### Table of lattice parameter a, minimum optical phonon frequency and formation energy for crystals with the Heusler structure

Calculations with MACE-MPA-0 in MACE 0.3.16 supply the lattice parameter a, minimum optical phonon frequency and formation energy of the 11 crystals with the Heusler structure shown below.

| crystal | a (Å) | min. optical phonon at Γ (cm⁻¹) | formation energy (eV/atom) |
|---|---|---|---|
| Cd2RhW | 6.549 | 48.1 | 0.6967 |
| HfAu2Sn | 6.887 | 65.7 | −0.2659 |
| TiAl2Co | 6.034 | 89.0 | −0.3097 |
| TaAl2Ni | 6.104 | 111.6 | −0.0393 |
| NiPd2Sn | 6.276 | 123.7 | −0.3355 |
| MnAlCu2 | 5.944 | 132.8 | −0.1443 |
| Al2CoCu | 5.791 | 135.6 | −0.3844 |
| Al2CoPt | 5.942 | 144.2 | −0.7582 |
| LiZn2Ir | 6.058 | 144.9 | −0.3343 |
| FeNi2Rh | 5.835 | 147.3 | 0.0797 |
| FeNi2Si | 5.679 | 175.0 | −0.2441 |

The minimum optical phonon frequency ranges from 48.1 cm⁻¹ for Cd2RhW to 175.0 cm⁻¹ for FeNi2Si. A tendency is apparent: the minimum optical phonon frequency is mostly lower in those crystals where the lattice parameter a is larger. An exception is found in NiPd2Sn and TiAl2Co. The lattice parameter a of NiPd2Sn is larger (6.276 Å against 6.034 Å), but its minimum optical phonon frequency, at 123.7 cm⁻¹, is higher than that of TiAl2Co, at 89.0 cm⁻¹.